For 11 point defects in crystals that contain silicon we calculated the substitution energy and change in volume per atom with SevenNet-0 in SevenNet, and the table collects those values.

| crystal | crystal structure | defect | substitution energy (eV) | change in volume (%) |
|---|---|---|---|---|
| Al2SiO5 | Pnnm | Ge-doped, cell of 32 atoms | 5.44 | 2.01 |
| Si3Ge2 | R-3m | Sb-doped, cell of 30 atoms | 0.46 | 1.50 |
| TiSiC2 | P3m1 | N-doped, cell of 48 atoms | -3.34 | -0.47 |
| Si3GeO8 | Pmmm | In-doped, cell of 48 atoms | 5.79 | 3.93 |
| CoSi2 | fluorite | Ni-doped, cell of 24 atoms | 0.16 | 0.50 |
| Si2Ge | P-3m1 | As-doped, −1.2% biaxial strain in the (0001) plane, cell of 54 atoms | -0.05 | 0.20 |
| Si4SnC5 | P3m1 | Ga-doped, cell of 40 atoms | 1.38 | 0.70 |
| HfSiO4 | F-43m | Ga-doped, cell of 24 atoms | 4.88 | 4.97 |
| LaCu2Si2 | I4/mmm | As-doped, cell of 25 atoms | -0.36 | 0.71 |
| TiSi | Pnma | Sb-doped, cell of 32 atoms | 3.48 | 1.70 |
| SiO2 | C2 | P-doped, cell of 24 atoms | 5.37 | 1.75 |

Among these crystals, Ga-doped HfSiO4 has the largest change in volume per atom, 4.97 %, while N-doped TiSiC2 has the smallest, -0.47 %. If you sort by substitution energy, you'll see that the change in volume per atom mostly goes up along with it, so a higher substitution energy tends to come with a larger change in volume per atom. Not every crystal fits, though. Ge-doped Al2SiO5 has a substitution energy of 5.44 eV against 4.88 eV for Ga-doped HfSiO4, but its change in volume per atom, at 2.01 %, is smaller than the 4.97 % of Ga-doped HfSiO4. Averaged over the 4 crystals that contain oxygen, the change in volume per atom is 3.17 %, while the others come to 0.69 %. These are neutral defects. Their energies are given for exchanging atoms with the pure elements.